**Calculated mean nearest-neighbour distance, formation energy and band gap of crystals that contain magnesium**

Using PBEsol in VASP 6.6.1, I worked out the mean nearest-neighbour distance, formation energy and band gap for 8 crystals that contain magnesium, and these calculated values make up the table below.

| crystal | mean nearest-neighbour distance (Å) | formation energy (eV/atom) | band gap (eV) |
|---|---|---|---|
| Mg3Cd5Si4 (P-43m) | 2.73 | 0.0432 | 0.00 |
| LuMg2 (P6_3/mmc) | 3.22 | 0.0406 | 0.00 |
| Mg2Pb3As3 (P4mm) | 2.92 | -0.0159 | 0.00 |
| GdMg2 (cubic Laves) | 3.18 | -0.0811 | 0.00 |
| Mg5Co9As7 (P-6) | 2.38 | -0.3651 | 0.00 |
| MgZn2Be2O5 (Cm) | 1.76 | -2.1811 | 2.27 |
| Mg4HfTiO8 (P222_1) | 1.97 | -3.0683 | 3.60 |
| CaMgTi2O6 (Imm2) | 1.97 | -3.1095 | 2.38 |

Of the crystals in the table, LuMg2 has the largest mean nearest-neighbour distance (3.22 Å) and MgZn2Be2O5 has the smallest mean nearest-neighbour distance (1.76 Å). Crystals whose mean nearest-neighbour distance is larger mostly turn out to have a smaller band gap. One exception concerns Mg4HfTiO8 and MgZn2Be2O5. The mean nearest-neighbour distance is larger for Mg4HfTiO8 (1.97 Å) than for MgZn2Be2O5 (1.76 Å), while the band gap of Mg4HfTiO8, at 3.60 eV, is larger than that of MgZn2Be2O5, at 2.27 eV.